The table contains 11 films with (11-20) faces. For each crystal it shows the mean nearest-neighbour distance and surface energy, calculated with MACE-MPA-0 in MACE.

```
crystal,crystal structure,film,mean nearest-neighbour distance (Å),surface energy (J/m²)
AlCoNi(11-20),P3m1,6.5 Å,2.3897,1.83
LiGaAsI(11-20),R3m,8.3 Å,2.5392,0.31
Zr2CN(11-20),R-3m,6.5 Å,2.1644,2.76
LaErO3(11-20),P3m1,3.8 Å,2.1639,0.92
LiRh(11-20),WC type,7.9 Å,2.5788,1.51
K4ZnAsP(11-20),R3m,14.1 Å,2.8241,0.28
CoCu2(11-20),CdI2 type,3.7 Å,2.4096,1.86
Cd2HgSeS2(11-20),P3m1,4.3 Å,2.5271,0.18
HgCdSe2(11-20),P3m1,8.8 Å,2.6423,0.16
AlGaSbAs(11-20),P3m1,8.4 Å,2.5302,0.42
TiV2C2(11-20),R-3m,10.3 Å,2.0142,2.90
```

The table shows a tendency for the mean nearest-neighbour distance to decrease as the surface energy increases. Some crystals do not fit this tendency. Compare LiRh(11-20) and Cd2HgSeS2(11-20). LiRh(11-20) has the higher surface energy, 1.51 J/m² against 0.18 J/m². Its mean nearest-neighbour distance, however, is larger: 2.5788 Å against 2.5271 Å. Split the table in two groups. The 3 crystals that contain arsenic have a mean surface energy of 0.34 J/m², and all others have a mean of 1.51 J/m².